Computed values of minimum direct gap and formation energy for crystals of three elements

For 9 crystals of three elements, the minimum direct gap and formation energy were calculated with PBEsol using SIESTA. The results are collected in the following table.

| crystal | structure | minimum direct gap (eV) | formation energy (eV/atom) |
|---|---|---|---|
| Na3IO | Pm-3m | 2.17 | -1.413 |
| Ta2PbO6 | P-31m | 3.08 | -2.658 |
| LaTaO4 | P-4m2 | 2.47 | -3.091 |
| ZrSi5N8 | F-43m | 3.42 | -1.263 |
| ZrInAu | half-Heusler | 0.54 | -0.469 |
| NaMgF3 | Cmcm | 6.57 | -3.333 |
| ScGaN2 | Pna2_1 | 3.21 | -1.333 |
| Zn4PbSe5 | R3m | 1.16 | -0.501 |
| Ge2SiN4 | spinel | 1.46 | -0.497 |

ZrInAu shows the highest formation energy, -0.469 eV/atom, whereas NaMgF3 shows the lowest, -3.333 eV/atom. In most cases, a crystal with a higher formation energy has a smaller minimum direct gap. The tendency does not hold for ZrSi5N8 and LaTaO4. Although the formation energy of ZrSi5N8 is higher (-1.263 eV/atom, compared with -3.091 eV/atom), its minimum direct gap of 3.42 eV is larger than the 2.47 eV of LaTaO4. Taking the 3 crystals that contain oxygen as a group gives a mean formation energy of -2.387 eV/atom, compared with -1.233 eV/atom for the rest of the table.